Using UPET, the density and mean nearest-neighbour distance of 10 crystals that contain germanium were calculated with PET-MAD-S 1.6. The results are tabulated below. The mean atomic mass is derived from the chemical formula rather than from the calculations.

```
crystal            mean atomic mass (u)  density (g/cm³)  mean nearest-neighbour distance (Å)
Si5GeC4 (R3m)                        26              3.4                                1.934
Si3Ge3N8 (Cc)                        30              4.3                                1.764
Si2GeC (P-4m2)                       35              3.9                                2.062
Si3Ge2 (R3m)                         46              3.6                                2.387
Si3Ge2Sn (P3m1)                      58              4.2                                2.430
Ge5C (I-4m2)                         63              5.5                                2.261
SiGe2Pb (Pmm2)                       95              5.9                                2.527
CoIrGe (P6_3/mmc)                   108             14.1                                2.445
GeSnTe2 (R3m)                       112              6.1                                2.944
Ir2SiGe (P2_1)                      121             14.4                                2.462
```

Crystals with a higher density mostly have a higher mean atomic mass as well. An exception is seen for Si3Ge3N8 and Si3Ge2: Si3Ge3N8 has the higher density of the two (4.3 g/cm³ against 3.6 g/cm³), yet its mean atomic mass is lower (30 u against 46 u).

A volume per atom of 21.14 Å³ is found for Si3Ge2, against 11.37 Å³ for Si3Ge3N8. Because density is mean atomic mass over volume per atom, this larger volume makes Si3Ge2 the less dense of the two, even with its heavier atoms. At the top of the range in density stands Ir2SiGe with 14.4 g/cm³. At the bottom stands Si5GeC4 with 3.4 g/cm³.